Values of densities of states near the Fermi level for 7 crystals of space group Pnnm are given below. They were calculated with FLEUR at the PBEsol level. The geometries used here come from a prior r2SCAN relaxation. Unlike the other columns, the mean atomic mass follows directly from the formula.

| crystal | DOS within 0.2 eV of the Fermi level (states/eV per atom) | mean atomic mass (u) |
|---|---|---|
| Ag2B | 0.4 | 75.52 |
| FeTe2 | 0.1 | 103.68 |
| Rh2B | 0.8 | 72.21 |
| Pt2B | 0.2 | 133.66 |
| NiSb2 | 0.4 | 100.74 |
| Co2C | 0.9 | 43.29 |
| NiAs2 | 0.4 | 69.51 |

The mean atomic mass and the density of states near the Fermi level tend to move in opposite directions in this table. Compare Rh2B with NiAs2. The mean atomic mass is 72.21 u for Rh2B and 69.51 u for NiAs2. The density of states near the Fermi level is 0.8 states/eV per atom for Rh2B and 0.4 states/eV per atom for NiAs2, so Rh2B has the higher density of states near the Fermi level despite its higher mean atomic mass. Of all crystals listed, Co2C has the highest density of states near the Fermi level (0.9 states/eV per atom) and FeTe2 the lowest (0.1 states/eV per atom).